Overview of the calculated change in volume per atom and substitution energy of point defects in crystals that contain antimony

The table reports change in volume per atom and substitution energy for 7 point defects in crystals that contain antimony. These values were not measured but calculated, with PET-OMAD-S in UPET 0.3.1.

```
crystal       crystal structure                      defect  change in volume (%)  substitution energy (eV)
InSb                   wurtzite  Zn-doped, cell of 36 atoms                -1.335                       0.3
AlInSbP                     R3m   S-doped, cell of 28 atoms                -2.212                      -1.5
BiSb3                       R3m  Ge-doped, cell of 28 atoms                -1.233                       0.3
AlGaIn2SbAs3               Pmm2  Pb-doped, cell of 32 atoms                 0.871                       1.0
K2AgBiSb2                 P-4m2  Hf-doped, cell of 24 atoms                -2.490                      -1.5
Au5Sb                       R32  Bi-doped, cell of 24 atoms                 0.843                       0.1
In3SbAs2                     Pm  Se-doped, cell of 24 atoms                -0.878                      -0.8
```

Crystals with a larger change in volume per atom tend to have a higher substitution energy as well. The tendency does not hold for Se-doped In3SbAs2 and Zn-doped InSb. With a change in volume per atom of -0.878 %, Se-doped In3SbAs2 exceeds Zn-doped InSb (-1.335 %), but its substitution energy, -0.8 eV, is lower than that of Zn-doped InSb, 0.3 eV.

The energies reported are those of neutral defects, for which atoms are exchanged with the pure elements.